Table of Debye temperature and Young's modulus for crystals of space group Cm that contain sulfur

Calculated values of Debye temperature and Young's modulus are tabulated for 13 crystals of space group Cm that contain sulfur. The method is PET-OMAD-S and the program UPET.

| crystal | elastic Debye temperature (K) | Young's modulus (GPa) |
|---|---|---|
| Na2HgSnSe3S | 144.13 | 22.1 |
| Zn3CdTeSe2S | 239.90 | 61.5 |
| ZnHg3Te2S2 | 158.12 | 40.9 |
| ZnCd4Se3S2 | 209.08 | 48.7 |
| ZnCd4S5 | 236.36 | 52.9 |
| Zn5CdTeSe3S2 | 260.19 | 67.7 |
| Na2ZnSnSe3S | 184.52 | 29.1 |
| Au2HgSnSe3S | 134.08 | 30.1 |
| Mg5TeSeS3 | 421.99 | 104.9 |
| Mg4TeS3 | 271.62 | 40.8 |
| Li2TiCu2S4 | 332.76 | 58.4 |
| Ti5SeS3 | 449.42 | 139.8 |
| Zn5CdTe2Se3S | 240.12 | 62.7 |

Of all the entries, Ti5SeS3 has the highest Young's modulus, at 139.8 GPa. The lowest is that of Na2HgSnSe3S, at 22.1 GPa. Where the Young's modulus is higher, the Debye temperature is mostly higher too. Zn3CdTeSe2S and Mg4TeS3 go against this: Zn3CdTeSe2S has the higher Young's modulus (61.5 GPa against 40.8 GPa), yet its Debye temperature is lower (239.90 K against 271.62 K). For the 3 crystals that contain tin, the mean Young's modulus is 27.1 GPa. The remaining crystals give 67.8 GPa.

Not every crystal here need be one that can be made, since some exist only on paper, and the calculations do not settle this.